### Minimum optical phonon frequency and formation energy of crystals that contain tantalum: calculated values

Using the unnamed code with r2SCAN, I calculated the minimum optical phonon frequency and formation energy of 15 crystals that contain tantalum, and these are the values.

| crystal | structure | min. optical phonon at Γ (cm⁻¹) | formation energy (eV/atom) |
|---|---|---|---|
| K2TaVO6 | P4/mmm | −583 | −2.595 |
| Ca2TaBiO6 | Pmm2 | −150 | −2.571 |
| Sr2TaBiO6 | Pmm2 | −93 | −2.615 |
| TaMo3C4 | Pm-3m | −86 | −0.104 |
| Ta3SiGe4 | P-43m | −26 | 0.853 |
| TaCuAg2Te4 | P-42m | 39 | −0.297 |
| TaAl5CuW | P4/mmm | 41 | −0.185 |
| Ti2TaW | Heusler | 62 | 0.135 |
| TaWN | P3m1 | 69 | −0.371 |
| TaVO5 | P-1 | 73 | −2.737 |
| Ti2TaRu3 | P4/mmm | 96 | −0.698 |
| TaZn2 | cubic Laves | 105 | −0.151 |
| TaInO4 | P2/c | 108 | −2.631 |
| TiTaRe2 | P4mm | 111 | −0.255 |
| TiTaSi2 | R-3m | 165 | −0.279 |

The minimum optical phonon frequency and the formation energy do not appear to be related in any clear way here. The 5 crystals that contain oxygen have a mean minimum optical phonon frequency of −129 cm⁻¹, the others one of 58 cm⁻¹. The highest minimum optical phonon frequency I found is that of TiTaSi2 (165 cm⁻¹). The lowest minimum optical phonon frequency is that of K2TaVO6 (−583 cm⁻¹). The phonon frequencies below include negative values where the frequency is imaginary. For those structures, this form is not stable. Whether every crystal here can be made is not something these calculations show. Some of them exist only on paper.